We calculated the formation energy, density of states near the Fermi level, mean nearest-neighbour distance and density of 10 crystals that contain cobalt with PBEsol, using VASP, and collected the results in the table below.

```
crystal     structure  formation energy (eV/atom)  DOS within 0.2 eV of the Fermi level (states/eV per atom)  mean nearest-neighbour distance (Å)  density (g/cm³)
CoNiPdSi6        Imm2                      -0.459                                                       0.17                               2.3269            5.313
CoSi2          I4/mmm                      -0.224                                                       0.35                               2.3199            5.444
NbAlCoRu         P4mm                      -0.430                                                       0.71                               2.5831            8.545
CoGe             R-3m                      -0.087                                                       0.83                               2.4299            8.896
Fe2Co3Cu3       P-4m2                       0.108                                                       0.70                               2.4675            9.078
Co2NiCuSn2       Immm                       0.026                                                       1.04                               2.4846            9.411
Fe6CoPt          Amm2                      -0.022                                                       0.64                               2.4526           10.362
CoCu6Pt         P-6m2                       0.055                                                       0.85                               2.5274           11.147
HfCoIrSi2        Cmme                      -0.862                                                       0.45                               2.3811           11.421
CoNiW4           R-3m                       0.755                                                       1.09                               2.3930           15.258
```

The density of states near the Fermi level and the formation energy mostly move together here. A crystal with a higher density of states near the Fermi level usually also has a higher formation energy. For NbAlCoRu against Fe6CoPt it works the other way: the higher density of states near the Fermi level belongs to NbAlCoRu (0.71 states/eV per atom against 0.64 states/eV per atom), but the formation energy of NbAlCoRu is lower (-0.430 eV/atom against -0.022 eV/atom). On average, the density of states near the Fermi level is 0.32 states/eV per atom for the 3 crystals that contain silicon and 0.84 states/eV per atom for all others. For the density of states near the Fermi level, the range runs from 0.17 states/eV per atom for CoNiPdSi6 up to 1.09 states/eV per atom for CoNiW4.